## Table of band gaps for crystals that contain indium

For 9 crystals that contain indium I have put together the band gaps below. None of these numbers are measured. They come from G0W0@HSE06 calculations run in VASP 6.6.1. The structures were not relaxed with the same method. That step had been done with PBEsol beforehand. Only the mean atomic mass is not a calculated value here. It is taken from the formula of each crystal.

```
crystal             band gap (eV)  mean atomic mass (u)
Al2InBN4 (P3m1)              2.64                 29.45
ScAl2InN4 (P3m1)             3.05                 33.72
InBN2 (P3m1)                 2.11                 38.41
YAl2InN4 (P3m1)              2.69                 39.21
InAgO2 (R-3m)                2.13                 63.67
Al3In2As4P (Imm2)            1.94                 64.12
In2Ag2S3O (Pm)               1.80                 69.69
Cs2InAgCl6 (Fm-3m)           3.12                 70.12
InAgS2 (R-3m)                2.44                 71.70
```

There is no clear pattern linking the mean atomic mass to the band gap in these data. Although In2Ag2S3O and Cs2InAgCl6 hardly differ in mean atomic mass (69.69 u, 70.12 u), they differ clearly in band gap (1.80 eV, 3.12 eV). The band gap is largest for Cs2InAgCl6 (3.12 eV) and smallest for In2Ag2S3O (1.80 eV).